## Calculated band gap and ionisation energy of films with (110) faces

The table below collects the band gap and ionisation energy of 11 films with (110) faces, all of them calculated with PBEsol in Quantum ESPRESSO 7.5.

| crystal | crystal structure | film | band gap (eV) | ionisation energy (eV) |
|---|---|---|---|---|
| NaPN2(110) | I-42d | 7.0 Å | 2.9 | 5.23 |
| Ga5Sb2As3(110) | – | 10 Å, Sb at the surface | 0.3 | 4.45 |
| ZrSiSO3(110) | – | 9 Å, S at the surface | 2.1 | 6.48 |
| BeO(110) | P4_2/mnm | 14.7 Å | 5.5 | 7.19 |
| TlCuSe2(110) | I-42d | 8.3 Å | 0.2 | 4.92 |
| ZnCdTe2(110) | I-42d | 6.7 Å | 1.6 | 5.25 |
| RbNaF2(110) | P4/mmm | 5.3 Å | 4.5 | 5.51 |
| ScAl2InN4(110) | Imma | 10.8 Å | 1.5 | 4.37 |
| Pb3SeS2(110) | I4/mmm | 9.0 Å | 0.8 | 4.42 |
| HgSe(110) | zinc blende | 13.1 Å | 0.2 | 5.22 |
| Ta2O5(110) | Cmmm | 7.4 Å | 2.8 | 6.66 |

The ionisation energy and the band gap tend to go together: where the ionisation energy is higher, the band gap is mostly larger as well. Compare HgSe(110) and ScAl2InN4(110). Although the ionisation energy of HgSe(110) is higher (5.22 eV against 4.37 eV), its band gap (0.2 eV) is smaller than the 1.5 eV of ScAl2InN4(110).

Among the 3 crystals that contain selenium, the band gap is 0.4 eV on average, while the remaining crystals give a mean of 2.6 eV. NaPN2(110), with an ionisation energy of 5.23 eV, and HgSe(110), with 5.22 eV, are hardly to be told apart by this measure, but their band gaps, 2.9 eV and 0.2 eV, are clearly different.